Calculated band gap, mean nearest-neighbour distance and work function of films with (001) faces that contain oxygen

The table lists 13 films with (001) faces that contain oxygen together with their band gap, mean nearest-neighbour distance and work function. All values were calculated with PBEsol in Quantum ESPRESSO.

\begin{tabular}{lrrrrr}
\hline
crystal & crystal structure & film & band gap (eV) & mean nearest-neighbour distance (Å) & work function (eV) \\
\hline
Ba2PdO3(001) & Immm & 6.6 Å & 0.00 & 2.270 & 2.33 \\
Ba2RuO4(001) & I4/mmm & 20.0 Å & 0.00 & 2.205 & 2.02 \\
Ba2CuO3(001) & – & 13 Å, Ba at the surface & 0.00 & 2.181 & 1.70 \\
Mg5Mn2Zn3O10(001) & – & 11 Å, Mn at the surface & 0.00 & 2.104 & 2.38 \\
Na4IrO4(001) & I4/m & 9.4 Å & 0.00 & 2.078 & 3.26 \\
Ag2AuO6(001) & – & 7 Å, Ag at the surface & 0.00 & 2.076 & 6.58 \\
NiO(001) & rock salt & 4.1 Å & 0.00 & 2.048 & 4.51 \\
Li2TiInO4(001) & – & 8 Å, In at the surface & 0.00 & 1.977 & 3.64 \\
NbO2(001) & C2/m & 6.3 Å & 0.00 & 1.937 & 2.54 \\
IrO2(001) & rutile & 7.9 Å & 0.00 & 1.920 & 5.04 \\
RhO2(001) & rutile & 7.7 Å & 0.00 & 1.901 & 5.45 \\
GeO2(001) & I4\_1/amd & 13.7 Å & 0.00 & 1.884 & 6.67 \\
VO2(001) & P4\_2/mnm & 4.2 Å & 0.00 & 1.799 & 4.81 \\
\hline
\end{tabular}

Of all the crystals, Ba2PdO3(001) has the largest mean nearest-neighbour distance, with 2.270 Å. At the other end stands VO2(001), with 1.799 Å. Compare any two crystals in the table. In most cases, the one with the larger work function has the smaller mean nearest-neighbour distance. Ag2AuO6(001) and NbO2(001) run against this tendency. Although Ag2AuO6(001) has the larger work function (6.58 eV, compared with 2.54 eV for NbO2(001)), its mean nearest-neighbour distance of 2.076 Å is larger than the 1.937 Å of NbO2(001).